Computed effective hole mass, formation energy, mean nearest-neighbour distance and effective electron mass of crystals that contain magnesium

The effective hole mass, formation energy, mean nearest-neighbour distance and effective electron mass of 13 crystals that contain magnesium, calculated at the r2SCAN level with the unnamed code, are listed in the table.

| crystal | structure | hole mass (mₑ) | formation energy (eV/atom) | mean nearest-neighbour distance (Å) | electron mass (mₑ) |
|---|---|---|---|---|---|
| MgSnO2 | P2_1/m | 1.26 | -1.9690 | 2.0297 | 0.63 |
| MgSn3O4 | P-1 | 1.05 | -1.6397 | 2.0886 | 0.53 |
| MgCdSi2As2P2 | P-4 | 0.30 | -0.3594 | 2.3700 | 0.47 |
| MgZn4HgSe2S4 | Cm | 0.49 | -0.9131 | 2.3859 | 0.17 |
| Mg3Zn2HgSe2S4 | Cm | 0.54 | -1.1338 | 2.4277 | 0.21 |
| Mg2SiGeAs4 | I-4 | 0.25 | -0.3954 | 2.4329 | 0.53 |
| MgZnSe2 | R3m | 0.38 | -1.1385 | 2.4836 | 0.16 |
| Mg2Cd2TeS3 | P3m1 | 0.37 | -1.1079 | 2.5378 | 0.20 |
| Mg6SeS5 | P-62m | 0.59 | -1.6213 | 2.5919 | 0.42 |
| SrMg2AsP | P4mm | 0.64 | -1.0161 | 2.6406 | 0.37 |
| Mg3Te2Se | P3m1 | 0.51 | -1.1719 | 2.6835 | 0.23 |
| Mg2ZnCdTe4 | Pm | 0.37 | -0.7984 | 2.7315 | 0.17 |
| MgZn2PbTe4 | P-4m2 | 0.70 | -0.5641 | 2.7478 | 0.26 |

The effective hole masses range from 0.25 mₑ for Mg2SiGeAs4 to 1.26 mₑ for MgSnO2. As a general tendency, crystals whose effective hole mass is larger have a lower formation energy. This tendency is not followed by MgZn2PbTe4 and MgZnSe2. Although the effective hole mass of MgZn2PbTe4 is larger (0.70 mₑ against 0.38 mₑ), its formation energy of -0.5641 eV/atom is higher than the -1.1385 eV/atom of MgZnSe2. A mean effective hole mass of 0.35 mₑ is found for the 3 crystals that contain cadmium, and of 0.64 mₑ for the others. Calculations of this kind do not indicate whether all of the listed crystals can be prepared, and some have been proposed only in theory.